**Worked example: band gap and effective electron mass of crystals that contain oxygen**

In this exercise we work with 13 crystals that contain oxygen, whose band gap and effective electron mass were computed at the AM05 level in VASP. These values were computed on structures relaxed beforehand with HSE06. The mean atomic mass is not a calculated result: it follows directly from the formula.

| crystal | band gap (eV) | mean atomic mass (u) | electron mass (mₑ) |
|---|---|---|---|
| SiO2 (C222_1) | 5.81 | 20 | 0.6 |
| AlCuO2 (R-3m) | 1.96 | 31 | 0.7 |
| AlGaCu2O4 (P2/c) | 1.49 | 36 | 0.6 |
| AlGaCu2O4 (P2/m) | 1.49 | 36 | 0.6 |
| GaCuO2 (R-3m) | 0.99 | 41 | 0.5 |
| LaAlO3 (cubic perovskite) | 3.46 | 43 | 0.5 |
| La3LuAl4O12 (Im-3m) | 3.36 | 45 | 0.5 |
| LaLuAl2O6 (P4/mmm) | 3.20 | 46 | 0.5 |
| ZnSnO3 (I4/mcm) | 0.66 | 46 | 0.2 |
| LaLu3Al4O12 (Im-3m) | 3.14 | 48 | 0.5 |
| LuAlO3 (cubic perovskite) | 3.02 | 50 | 0.4 |
| YTaO4 (P2/c) | 4.08 | 56 | 1.7 |
| Ba2AgSbO6 (I4/m) | 0.90 | 60 | 2.2 |

For this set, knowing effective electron mass tells us little about band gap. Averaged over the 3 crystals that contain gallium, the band gap comes to 1.32 eV, compared with 2.96 eV for the rest. Reading down the column, SiO2 has the largest band gap, 5.81 eV, and ZnSnO3 the smallest, 0.66 eV.